### Crystals of space group P2_1/m that contain germanium: formation energy, density of states near the Fermi level and volume per atom

This table holds formation energy, density of states near the Fermi level and volume per atom for 9 crystals of space group P2_1/m that contain germanium. The calculations used PBE as implemented in GPAW.

| crystal | formation energy (eV/atom) | DOS within 0.2 eV of the Fermi level (states/eV per atom) | volume per atom (Å³) |
|---|---|---|---|
| Zr2SiGe | −0.889 | 0.260 | 18.3 |
| PtIrSiGe | −0.567 | 0.156 | 15.7 |
| Pt2SiGe | −0.559 | 0.259 | 16.2 |
| PdPtSiGe | −0.546 | 0.286 | 16.0 |
| NiIrSiGe | −0.462 | 0.287 | 14.3 |
| NiRuSiGe | −0.399 | 0.376 | 13.9 |
| Ru2SiGe | −0.373 | 0.736 | 14.4 |
| Co2SiGe | −0.349 | 0.560 | 12.5 |
| Ge3C | 0.826 | 0.188 | 18.0 |

A larger volume per atom tends to go with a lower density of states near the Fermi level. Not all crystals follow this. Zr2SiGe has a larger volume per atom than PtIrSiGe, 18.3 Å³ against 15.7 Å³. Its density of states near the Fermi level, 0.260 states/eV per atom, is still higher than the 0.156 states/eV per atom of PtIrSiGe.

Ru2SiGe and NiRuSiGe break the trend too. The volume per atom is 14.4 Å³ for Ru2SiGe and 13.9 Å³ for NiRuSiGe, so it is larger for Ru2SiGe. The density of states near the Fermi level is 0.736 states/eV per atom for Ru2SiGe and 0.376 states/eV per atom for NiRuSiGe, so Ru2SiGe's density of states near the Fermi level is higher. Zr2SiGe has the largest volume per atom, at 18.3 Å³. Co2SiGe has the smallest volume per atom, at 12.5 Å³. Compare NiIrSiGe and Ru2SiGe. Their volume per atom is almost the same, 14.3 Å³ and 14.4 Å³, but the density of states near the Fermi level differs: 0.287 states/eV per atom against 0.736 states/eV per atom.